# Results for crystals of space group R32: mean nearest-neighbour distance and formation energy

The table below lists the mean nearest-neighbour distance and formation energy of 10 crystals of space group R32, as calculated with PBEsol in VASP. While the other values are calculated, the mean atomic mass is simply obtained from the chemical formula.

\begin{tabular}{lrrr}
\hline
crystal & mean nearest-neighbour distance (Å) & formation energy (eV/atom) & mean atomic mass (u) \\
\hline
CoOs5 & 2.6342 & 0.0495 & 168.35 \\
Zr3Hf3C2N2 & 2.2585 & -1.1720 & 86.12 \\
YInFe2O6 & 1.9736 & -1.9046 & 41.14 \\
Zr3Ta2Al & 2.9932 & 0.0419 & 110.43 \\
Mg5Au & 3.0027 & -0.1960 & 53.08 \\
Lu2YAlO6 & 1.9711 & -3.3477 & 56.18 \\
SrTi2B2O7 & 1.5848 & -2.6940 & 26.41 \\
Ge5Sn & 2.9268 & 0.2523 & 80.31 \\
ScInB2O6 & 1.5343 & -2.6230 & 27.74 \\
NaLiTa2S6 & 2.4414 & -0.9458 & 58.42 \\
\hline
\end{tabular}

The highest formation energy in this set belongs to Ge5Sn (0.2523 eV/atom), and the lowest formation energy belongs to Lu2YAlO6 (-3.3477 eV/atom). In general, a higher formation energy goes along with a larger mean nearest-neighbour distance in these crystals, with some exceptions. A counterexample appears with CoOs5 and Mg5Au: with 0.0495 eV/atom against -0.1960 eV/atom, CoOs5 has the higher formation energy, and still its mean nearest-neighbour distance is smaller, at 2.6342 Å compared with 3.0027 Å. The tendency is broken by ScInB2O6 and Lu2YAlO6 as well, since ScInB2O6 has the higher formation energy (-2.6230 eV/atom against -3.3477 eV/atom) while its mean nearest-neighbour distance, 1.5343 Å, is smaller than the 1.9711 Å of Lu2YAlO6. For the 4 entries that contain oxygen, the formation energy averages -2.6423 eV/atom, compared with -0.3283 eV/atom for all other entries.